This entry collects basal-plane Drude plasma energy, shear modulus, transverse speed of sound and basal-plane product of resistivity and mean free path of 9 crystals that contain aluminium, each obtained with PBEsol in the unnamed plane-wave code.

```
crystal   structure  basal-plane Drude plasma energy (eV)  shear modulus (GPa)  transverse speed of sound (km/s)  basal-plane product of resistivity and mean free path (×10⁻¹⁶ Ω m²)
TiAl2Co      P4/mmm                                  4.37                90.49                              4.28                                                                 9.57
AlGaIr2      P4/mmm                                  4.85                67.23                              2.14                                                                18.14
Al2CuRh        P3m1                                  6.28                50.98                              2.78                                                                 8.38
NbAlMo2      P4/mmm                                  3.57                78.29                              3.09                                                                16.39
TiAl2Ag       I-4m2                                  4.20                53.66                              3.14                                                                11.90
Al2PtMo      P4/mmm                                  5.06                66.35                              2.59                                                                 9.66
AlWAsC         P3m1                                  5.04                43.15                              2.35                                                                12.84
AlWN2          P3m1                                  3.22               103.15                              3.38                                                                16.23
TiAlCoRh       P4mm                                  3.72                73.52                              3.11                                                                11.21
```

As a rule, though not strictly, the basal-plane Drude plasma energy falls as the shear modulus rises in this table. Compare TiAl2Co with TiAlCoRh: the shear modulus is 90.49 GPa against 73.52 GPa, while the basal-plane Drude plasma energy is 4.37 eV against 3.72 eV, so the basal-plane Drude plasma energy of TiAl2Co is higher despite its higher shear modulus. The shear modulus ranges from 43.15 GPa for AlWAsC to 103.15 GPa for AlWN2.